The following table summarizes calculated density of states near the Fermi level and surface energy for 6 films that contain tin. The calculations employed r2SCAN+SOC as implemented in the unnamed code.

| crystal | crystal structure | film | DOS within 0.2 eV of the Fermi level (states/eV per atom) | surface energy (J/m²) |
|---|---|---|---|---|
| Cu2SnTe3(010) | Imm2 | 19.3 Å | 0.1 | 0.3 |
| Ti3Sn(10-11) | P6_3/mmc | 6.9 Å | 1.3 | 2.0 |
| Cu3Sn(001) | Pmmn | 9.6 Å | 0.4 | 0.9 |
| TaSn2(101) | I4/mcm | 8.6 Å | 0.5 | 1.1 |
| RuSn2(100) | I4/mcm | 9.5 Å | 0.7 | 1.1 |
| CaRu4Sn6(001) | I-42m | 14.7 Å | 0.7 | 1.5 |

A higher surface energy is, for the most part, accompanied by a higher density of states near the Fermi level. The density of states near the Fermi level ranges from 0.1 states/eV per atom for Cu2SnTe3(010) to 1.3 states/eV per atom for Ti3Sn(10-11).